Crystals of space group Pm that contain carbon: calculated lattice parameter a and transverse speed of sound

I ran SevenNet-l3i5 calculations in SevenNet 0.13.0 for 12 crystals of space group Pm that contain carbon, and the table gives the resulting lattice parameter a and transverse speed of sound.

```
crystal        a (Å)  transverse speed of sound (km/s)
V2W3C2N3      4.9424                             3.585
Hf4Cr2C3N3    5.4333                             2.580
TiTaNbC3      5.4437                             4.466
Ta2W3C2N3     5.0800                             2.967
HfSi3Ge2C2    5.2556                             2.283
TaSi3Ge2C2    5.1653                             2.587
WSiC2         5.6862                             2.539
Hf4V2C3N3     5.4569                             3.429
Zr2Hf4C3N3    5.6644                             3.542
Hf4W2C3N3     5.5151                             2.164
Sr2CaMgC4O12  6.5546                             2.735
Si8Ge3C5      6.4685                             3.713
```

The lattice parameter a did not follow the transverse speed of sound in any clear way here. The smallest lattice parameter a belonged to V2W3C2N3 (4.9424 Å) and the largest lattice parameter a to Sr2CaMgC4O12 (6.5546 Å).